The change in volume per atom, distance to the site's neighbours and maximum gap near the Fermi level of 8 point defects in crystals that contain silicon were calculated with r2SCAN, using the unnamed code, and are given in the table.

| crystal | crystal structure | defect | change in volume (%) | mean distance to neighbours (Å) | max. gap near the Fermi level (eV) |
|---|---|---|---|---|---|
| SiC | P6_3mc | 3.12% P | 1.9 | 2.147 | 1.19 |
| Bi2SiO5 | Cmc2_1 | Ga-doped, cell of 32 atoms | 2.1 | 1.833 | 2.96 |
| ZnSiN2 | R3m | O-doped, cell of 28 atoms | 1.9 | 2.026 | 0.48 |
| Si3Sn | R3m | B-doped, cell of 32 atoms | −2.8 | 2.222 | 0.23 |
| CdSiP2 | I-42d | 10% Zn | −1.1 | 2.421 | 1.61 |
| CdSiAs2 | I-42d | 25% Ga | −1.2 | 2.530 | 0.29 |
| Ca2SiO4 | I4/mmm | 5% Se | 8.5 | 2.312 | 4.51 |
| VCoSi | half-Heusler | 12.5% Pd | 2.6 | 2.448 | 0.66 |

On the whole, change in volume per atom follows maximum gap near the Fermi level: the larger the maximum gap near the Fermi level, the larger the change in volume per atom, with exceptions. Compare CdSiP2 with 10% Zn and VCoSi with 12.5% Pd. CdSiP2 with 10% Zn has a larger maximum gap near the Fermi level (1.61 eV vs 0.66 eV), but its change in volume per atom is smaller: −1.1 % vs 2.6 %. The maximum gap near the Fermi level of Ca2SiO4 with 5% Se, 4.51 eV, is the largest in the table. That of B-doped Si3Sn, 0.23 eV, is the smallest.